For 9 crystals that contain calcium I calculated the volume per atom, density, maximum zone-centre phonon frequency without LO shift and band gap with PBE+D3(BJ), using VASP 6.6.1, and collected the results below.

```
crystal	volume per atom (Å³)	density (g/cm³)	max. phonon at Γ, no LO shift (cm⁻¹)	band gap (eV)
CaBr2 (Pnnm)	31.928	3.47	213	4.545
CaMg2N2 (P-3m1)	12.899	3.00	503	2.247
CaH2O2 (P-3m1)	10.607	2.32	3720	4.312
CaZnAsI (P3m1)	31.336	4.07	273	0.000
Ca6GeSnO2 (P4/mmm)	21.134	3.64	365	0.000
Ca2O (R-3m)	20.989	2.54	285	0.000
Ca2N (R-3m)	22.998	2.27	408	0.000
CaMgCl4 (P2/m)	24.766	2.30	322	4.965
Ca2BrCl3 (P3m1)	28.515	2.59	281	4.945
```

The maximum zone-centre phonon frequency without LO shift runs from 213 cm⁻¹ for CaBr2 up to 3720 cm⁻¹ for CaH2O2. Maximum zone-centre phonon frequency without LO shift and volume per atom tend to move in opposite directions here. The crystals with a higher maximum zone-centre phonon frequency without LO shift mostly show a smaller volume per atom. Compare Ca2N and Ca2O: Ca2N has a maximum zone-centre phonon frequency without LO shift of 408 cm⁻¹ and Ca2O one of 285 cm⁻¹, so Ca2N has the higher maximum zone-centre phonon frequency without LO shift. Its volume per atom is larger, though: 22.998 Å³ for Ca2N, 20.989 Å³ for Ca2O. Splitting the table: 3 crystals contain oxygen, and their mean maximum zone-centre phonon frequency without LO shift is 1457 cm⁻¹, against 333 cm⁻¹ for the remaining ones.